The table below lists the band gap, volume per atom and formation energy of 9 crystals that contain oxygen, calculated with vdW-DF-cx in SIESTA 5.4.2. These calculations do not show whether each crystal here can be made, and a few of them exist only on paper.

```
crystal	structure	band gap (eV)	volume per atom (Å³)	formation energy (eV/atom)
LiLaSO	P4/nmm	3.16	17.414	-2.68
GeC2O6	C2	3.87	8.983	-1.16
ScAlGaInO6	R3	3.00	10.815	-2.64
TaNbO5	P2_1/m	1.94	13.941	-2.90
K3Cr2AgO8	P-3m1	2.32	15.919	-1.98
MgZn2Sn3O6	P3m1	0.36	15.322	-1.47
SnO	rock salt	0.00	16.514	-1.07
InBiSeO2	I4mm	0.00	17.767	-1.05
ScAl2InO6	R3	3.35	10.459	-2.94
```

In most cases, a crystal with a larger band gap has a smaller volume per atom, though this should be read as a tendency rather than a strict rule. LiLaSO is one case that doesn't fit. Its band gap of 3.16 eV is larger than the 1.94 eV of TaNbO5. Its volume per atom of 17.414 Å³ is larger than the 13.941 Å³ of TaNbO5. The volume per atom ranges from 8.983 Å³ for GeC2O6 up to 17.767 Å³ for InBiSeO2.